Calculations with PBE in GPAW were carried out for 16 films that contain tellurium. The table gives the resulting surface energy and band gap.

| crystal | crystal structure | film | surface energy (J/m²) | band gap (eV) |
|---|---|---|---|---|
| Ce2TeO2(101) | I4/mmm | 3.9 Å | 0.68 | 0.00 |
| GaInTe2(11-20) | R-3m | 8.6 Å | 0.22 | 0.15 |
| AgInTe2(110) | I-42d | 4.6 Å | 0.20 | 1.52 |
| Ru2Sb2TeS(001) | P2_1 | 12.0 Å | 1.42 | 0.00 |
| In2Te3(11-20) | R-3m | 4.3 Å | 0.08 | 1.14 |
| ZnHgTeS(11-20) | R3m | 4.3 Å | 0.14 | 1.68 |
| TaNbTe8(100) | P422 | 19.9 Å | 0.09 | 0.00 |
| Te5Se(100) | C2 | 5.8 Å | 0.34 | 0.23 |
| Ge2Sn2Te3Se(010) | Cm | 8.6 Å | 0.19 | 0.63 |
| HgZnTe2(11-20) | R3m | 11.3 Å | 0.15 | 0.86 |
| Rb2TeCl6(111) | Fm-3m | 6.1 Å | 0.05 | 2.76 |
| MgCd3Te2Se2(11-20) | P3m1 | 9.0 Å | 0.20 | 1.62 |
| IrTe2(001) | Pa-3 | 13.1 Å | 0.38 | 0.00 |
| Cd2HgTe2Se(100) | I-4m2 | 9.2 Å | 0.18 | 0.91 |
| MnCrTe2(110) | P4/mmm | 8.6 Å | 0.31 | 0.00 |
| MnCdTe2(11-20) | R3m | 6.9 Å | 0.28 | 0.27 |

There is a general tendency for the surface energy to be lower in crystals with a larger band gap. The tendency does not hold for AgInTe2(110) and TaNbTe8(100): with 1.52 eV the band gap of AgInTe2(110) is larger than the 0.00 eV of TaNbTe8(100), while the surface energy of AgInTe2(110), 0.20 J/m², is higher than that of TaNbTe8(100), 0.09 J/m². Another exception is found for MgCd3Te2Se2(11-20) and HgZnTe2(11-20). Although MgCd3Te2Se2(11-20) has the larger band gap, at 1.62 eV against 0.86 eV, its surface energy of 0.20 J/m² is higher than the 0.15 J/m² obtained for HgZnTe2(11-20). No crystal in the table exceeds the surface energy of Ru2Sb2TeS(001), which is 1.42 J/m², and none falls below that of Rb2TeCl6(111), which is 0.05 J/m².